# Crystals that contain selenium: band gaps

We calculated the band gaps for 10 crystals that contain selenium, using r2SCAN in GPAW 26.7.0, and collected the results in the table that follows. Before any of this, the structures had been relaxed with a different method, rev-vdW-DF2. The mean atomic mass is just the formula worked out, not something the calculations produce.

<table>
<tr><th>crystal</th><th>structure</th><th>band gap (eV)</th><th>mean atomic mass (u)</th></tr>
<tr><td>GeSnSeS</td><td>Pm</td><td>0.82</td><td>75.6</td></tr>
<tr><td>PbSe</td><td>zinc blende</td><td>0.77</td><td>143.1</td></tr>
<tr><td>Hf4Se7S</td><td>P3m1</td><td>0.72</td><td>108.2</td></tr>
<tr><td>MoSeS</td><td>P-6m2</td><td>0.71</td><td>69.0</td></tr>
<tr><td>PbSe</td><td>I4/mmm</td><td>0.61</td><td>143.1</td></tr>
<tr><td>CdGeSe2</td><td>R3m</td><td>0.27</td><td>85.7</td></tr>
<tr><td>TaW3Te2Se6</td><td>P-6m2</td><td>0.00</td><td>121.8</td></tr>
<tr><td>WSe2</td><td>Pa-3</td><td>0.00</td><td>113.9</td></tr>
<tr><td>TiWTe3Se</td><td>P3m1</td><td>0.00</td><td>115.6</td></tr>
<tr><td>TiMo2Se6</td><td>P-3m1</td><td>0.00</td><td>79.3</td></tr>
</table>

If you split the table, the 3 crystals that contain tungsten come to a mean band gap of 0.00 eV, and the rest to 0.56 eV. As far as this table goes, the mean atomic mass and the band gap have no clear connection.